## Point defects in crystals that contain germanium and their maximum gap near the Fermi level and defect formation energy

Each row is one of 9 point defects in crystals that contain germanium, and the columns give its maximum gap near the Fermi level and defect formation energy as calculated with r2SCAN using GPAW.

\begin{tabular}{lrrrr}
\hline
crystal & crystal structure & defect & max. gap near the Fermi level (eV) & defect formation energy (eV) \\
\hline
SiGeO4 & I-4 & Si vacancy, cell of 29 atoms & 4.049 & 12.624 \\
Si3Ge3N8 & P31c & Ge interstitial, cell of 29 atoms & 2.034 & 4.871 \\
GeC & P6\_3mc & Ge-on-C antisite (site 1 of 2), cell of 32 atoms & 1.220 & 2.804 \\
Mg2SiGeO6 & Cm & Mg vacancy (4-fold site), cell of 29 atoms & 1.141 & 6.283 \\
SiGe & wurtzite & Ge-on-Si antisite, cell of 36 atoms & 0.645 & 0.058 \\
Ge4Te3S & Pm & Ge vacancy (next to 2 S and 2 Te), cell of 31 atoms & 0.564 & -0.281 \\
CaGaGeH & P3m1 & H interstitial, cell of 37 atoms & 0.530 & 1.333 \\
Si7Ge & Pm & Ge-on-Si antisite (site 1 of 7), cell of 32 atoms & 0.485 & 0.074 \\
Si5Ge4Sn & Imm2 & Si-on-Sn antisite, cell of 50 atoms & 0.362 & -0.390 \\
\hline
\end{tabular}

The maximum gap near the Fermi level ranges from 0.362 eV for the Si-on-Sn antisite in Si5Ge4Sn up to 4.049 eV for the Si vacancy in SiGeO4. There is a clear tendency in the table. Crystals whose defect formation energy is higher usually have a maximum gap near the Fermi level that is larger. One pair that goes against it is the H interstitial in CaGaGeH (defect formation energy 1.333 eV, maximum gap near the Fermi level 0.530 eV) and the Ge-on-Si antisite in SiGe (defect formation energy 0.058 eV, maximum gap near the Fermi level 0.645 eV). The H interstitial in CaGaGeH has the higher defect formation energy, yet its maximum gap near the Fermi level is smaller. The same happens with the Ge-on-Si antisite in Si7Ge and the Ge vacancy in Ge4Te3S: the defect formation energy of the Ge-on-Si antisite in Si7Ge is higher (0.074 eV against -0.281 eV), but its maximum gap near the Fermi level of 0.485 eV is smaller than the 0.564 eV of the Ge vacancy in Ge4Te3S. Each defect is neutral, and any atom added or removed comes from or goes to the pure element.